Computed values for sheets that contain sulfur: electron affinity, ionisation energy and band gap

For each of 7 sheets that contain sulfur, the table gives the electron affinity, ionisation energy and band gap as calculated with rVV10 in VASP. Each structure had first been relaxed with PBE+D3(BJ).

| crystal | form | electron affinity (eV) | ionisation energy (eV) | band gap (eV) |
|---|---|---|---|---|
| GaInSeS | single layer | 4.7 | 5.9 | 1.224 |
| SiSn3S8 | 2 layers | 5.5 | 6.6 | 1.158 |
| MoS2 | 4 layers | 4.5 | 5.4 | 0.880 |
| Hf3SeS5 | 2 layers | 5.3 | 6.1 | 0.871 |
| Hf2SeS3 | single layer | 5.2 | 6.0 | 0.834 |
| Sn3Se2S4 | 2 layers | 5.4 | 6.2 | 0.798 |
| TiS2 | 3 layers | 6.2 | 6.4 | 0.000 |

Of the crystals listed, TiS2 has the largest electron affinity (6.2 eV) and MoS2 the smallest electron affinity (4.5 eV). Where the ionisation energy is higher, the electron affinity is generally larger too. SiSn3S8 is an exception: its ionisation energy is higher than that of TiS2 (6.6 eV against 6.4 eV), yet its electron affinity is smaller (5.5 eV against 6.2 eV).